### Computed values of mean nearest-neighbour distances: crystals that contain antimony

The table lists mean nearest-neighbour distances for 11 crystals that contain antimony, calculated with PET-OMat-S+D3(BJ) in UPET 0.3.1. Mean atomic mass: obtained from the formula, not computed.

| crystal | mean atomic mass (u) | mean nearest-neighbour distance (Å) |
|---|---|---|
| Ga4B2Sb3As3 (P3m1) | 74.2 | 2.39 |
| SbI3Cl8 (P-1) | 65.5 | 2.44 |
| Al3Tl3SbAs2P3 (P31m) | 88.2 | 2.46 |
| Ga2SbAs (P3m1) | 84.0 | 2.53 |
| Al4Ga2Sb4AsP (P3m1) | 70.0 | 2.53 |
| Al3Ga5Sb6As2 (Pm) | 81.9 | 2.57 |
| ScNiSb (half-Heusler) | 75.1 | 2.61 |
| BiSbS2I2 (Pmn2_1) | 108.1 | 2.77 |
| Sb4Te2SeS3 (Pm) | 91.7 | 2.78 |
| Bi2Sb2Te3S3 (Cm) | 114.0 | 2.81 |
| BiSb3Te6 (R3m) | 134.0 | 3.05 |

Of all entries, BiSb3Te6 has the largest mean nearest-neighbour distance, 3.05 Å, and Ga4B2Sb3As3 the smallest mean nearest-neighbour distance, 2.39 Å. The table shows a tendency for the mean atomic mass to be higher in crystals whose mean nearest-neighbour distance is larger. The tendency does not hold in every case. Compare ScNiSb and Al3Tl3SbAs2P3: the former has the larger mean nearest-neighbour distance (2.61 Å against 2.46 Å), but its mean atomic mass is lower (75.1 u against 88.2 u). These results do not indicate whether every crystal listed can be made. Some of them exist only on paper.